Calculated mean nearest-neighbour distance, density and formation energy of crystals that contain strontium

For 8 crystals that contain strontium, we calculated the mean nearest-neighbour distance, density and formation energy using PBEsol as implemented in SIESTA, and the results are collected here.

```
crystal	mean nearest-neighbour distance (Å)	density (g/cm³)	formation energy (eV/atom)
SrCa (CsCl type)	3.86	2.400	0.0014
Na4SrCO (P-6m2)	2.40	2.409	0.0680
SrSiP (R3)	2.62	3.515	-0.5516
SrSiAs (R3)	2.69	4.120	-0.5422
SrSiSb (R3)	2.78	4.461	-0.4230
SrCaCu4Si4 (Cmmm)	2.54	4.996	-0.4327
Sr2Ti2O5 (P4/mmm)	2.11	5.045	-3.1629
SrPdGe3 (I4mm)	2.67	6.651	-0.6300
```

Crystals with a higher density tend to have a lower formation energy. For SrSiSb and SrSiP the pattern is reversed: SrSiSb leads in density (4.461 g/cm³ against 3.515 g/cm³), yet its formation energy is higher (−0.4230 eV/atom against −0.5516 eV/atom).